## Computed density, volume per atom and density of states near the Fermi level of selected crystals that contain nickel

For 11 crystals that contain nickel, the density, volume per atom and density of states near the Fermi level were calculated with PBE, using the unnamed plane-wave code, and are summarised in the table. The mean atomic mass follows directly from the formula of each crystal and is not a calculated result.

```
crystal       structure  mean atomic mass (u)  density (g/cm³)  volume per atom (Å³)  DOS within 0.2 eV of the Fermi level (states/eV per atom)
NiPdGe2          Pmc2_1                    78              8.5                  15.1                                                        0.3
TiAl2Ni         Heusler                    40              4.7                  14.2                                                        1.0
NiPd2PtSi4           Pm                    72              8.3                  14.5                                                        0.3
ScNi2       cubic Laves                    54              6.5                  13.8                                                        0.8
FeNi3              Pmmn                    58              8.7                  11.1                                                        0.9
NiPdSn2          Pmc2_1                   101              9.0                  18.6                                                        0.3
FeNi4Au2           R-3m                    98             12.1                  13.4                                                        1.4
Al4Ni3Pt             Pm                    60              7.6                  13.1                                                        0.4
Fe2Ni            I4/mmm                    57              8.2                  11.5                                                        0.8
FeNiCl4            Cmmm                    43              3.5                  20.1                                                        0.8
NiCu5Sn2           Pmm2                    77              8.9                  14.3                                                        0.3
```

A higher mean atomic mass mostly goes with a higher density. An exception is seen for NiPd2PtSi4 and FeNi3: NiPd2PtSi4 has the higher mean atomic mass of the two (72 u against 58 u), yet its density is lower (8.3 g/cm³ against 8.7 g/cm³). The lower density of NiPd2PtSi4 compared with FeNi3 is explained by its larger volume per atom, 14.5 Å³ against 11.1 Å³. The higher mean atomic mass of NiPd2PtSi4 is outweighed by this, as density is mean atomic mass over volume per atom.